# Calculated elastic constant C44 and minimum optical phonon frequency of crystals that contain yttrium

Calculations with PET-OMat-S, carried out in UPET, provide the elastic constant C44 and minimum optical phonon frequency of the 10 crystals that contain yttrium listed in the table below.

```
crystal                   C44 (GPa)  min. optical phonon at Γ (cm⁻¹)
Y2Sc3N5 (I4/mmm)             135.05                              118
CaYMg4 (P-6m2)                17.04                               73
NaYBr2Cl2 (R3m)                9.14                               46
YCoS3 (cubic perovskite)       5.99                             −195
Y2BiSb (R-3m)                 42.58                               96
LuYCo4 (F-43m)                31.88                              107
YTi2Si2 (P-3m1)               47.77                              129
Y2AlAg5 (R-3m)                 6.23                               34
YNi3 (Cu3Au type)             68.73                               96
Na3CaYS4 (P-43m)              14.44                               81
```

On the whole, the minimum optical phonon frequency is higher where the elastic constant C44 is higher. YNi3 departs from this tendency: its elastic constant C44 is higher than that of LuYCo4 (68.73 GPa against 31.88 GPa), yet its minimum optical phonon frequency is lower (96 cm⁻¹ against 107 cm⁻¹). Among these crystals, the elastic constant C44 is highest for Y2Sc3N5 (135.05 GPa) and lowest for YCoS3 (5.99 GPa).

In the table of phonon frequencies, negative values denote imaginary frequencies. Their presence indicates that the structure is not stable in this form.